Band gap and volume per atom for crystals that contain fluorine

Here we look at 11 crystals that contain fluorine. Their band gap and volume per atom were calculated with r2SCAN, using VASP 6.6.1, and are collected in the table. The mean atomic mass is not a result of the calculations. It follows directly from the chemical formula.

| crystal | band gap (eV) | volume per atom (Å³) | mean atomic mass (u) |
|---|---|---|---|
| Ca4H3F5 (P-43m) | 5.35 | 13.418 | 21.5 |
| K3LiF4 (Pm-3m) | 6.47 | 17.114 | 25.0 |
| RbAlF4 (P4/mmm) | 8.07 | 13.933 | 31.4 |
| NaSbF6 (Fm-3m) | 6.11 | 17.698 | 32.3 |
| SrF2 (fluorite) | 7.56 | 16.231 | 41.9 |
| K2PtF6 (P-3m1) | 3.02 | 14.595 | 43.0 |
| Rb2KAsCl5F (I4mm) | 3.77 | 29.349 | 48.1 |
| Cs4MnNi3F12 (R-3m) | 2.34 | 16.132 | 49.5 |
| Cs2RbAgF6 (Fm-3m) | 0.00 | 20.692 | 57.3 |
| BaPbF4 (R-3m) | 5.07 | 18.399 | 70.1 |
| ZnCd2Br4F2 (Immm) | 2.49 | 27.602 | 72.0 |

Crystals with a larger band gap mostly have a lower mean atomic mass. Not every pair follows this. Although SrF2 has a larger band gap than Ca4H3F5 (7.56 eV against 5.35 eV), its mean atomic mass is higher (41.9 u against 21.5 u). Likewise, BaPbF4 and K2PtF6 do not follow the tendency. For BaPbF4 we find a band gap of 5.07 eV and a mean atomic mass of 70.1 u, for K2PtF6 a band gap of 3.02 eV and a mean atomic mass of 43.0 u. So BaPbF4 has the larger band gap, while its mean atomic mass is higher. Looking down the band gap column, the largest value belongs to RbAlF4 (8.07 eV) and the smallest to Cs2RbAgF6 (0.00 eV).